Films with (11-20) faces that contain arsenic: calculated band gap and mean nearest-neighbour distance

Calculated values of the band gap and mean nearest-neighbour distance are reported for 10 films with (11-20) faces that contain arsenic. The unnamed code was used throughout, with PBE as the method.

| crystal | crystal structure | film | band gap (eV) | mean nearest-neighbour distance (Å) |
|---|---|---|---|---|
| GaInBAs3(11-20) | P3m1 | 3.9 Å | 1.54 | 2.252 |
| AlGa2As2P(11-20) | P3m1 | 4.0 Å | 1.83 | 2.370 |
| Ga5As2P3(11-20) | R3m | 7.9 Å | 1.20 | 2.382 |
| Al5As3P2(11-20) | R3m | 6.0 Å | 0.36 | 2.407 |
| Ga5As4P(11-20) | R3m | 8.1 Å | 1.12 | 2.435 |
| Al3GaInAs5(11-20) | R3m | 4.1 Å | 1.81 | 2.442 |
| Ga2InSbAs2(11-20) | P3m1 | 10.7 Å | 0.66 | 2.537 |
| GaIn3As4(11-20) | R3m | 6.5 Å | 0.52 | 2.595 |
| SrPtAs(11-20) | P6_3/mmc | 10.7 Å | 0.00 | 2.685 |
| Ba2AuPtAs2(11-20) | P-6m2 | 6.7 Å | 0.00 | 2.760 |

- The mean nearest-neighbour distance ranges from 2.252 Å for GaInBAs3(11-20) to 2.760 Å for Ba2AuPtAs2(11-20).
- In most cases, the band gap is smaller where the mean nearest-neighbour distance is larger.
- This tendency does not hold for Al3GaInAs5(11-20) and Ga5As2P3(11-20). Although Al3GaInAs5(11-20) has the larger mean nearest-neighbour distance of the two (2.442 Å against 2.382 Å), its band gap, 1.81 eV, is larger than that of Ga5As2P3(11-20), 1.20 eV.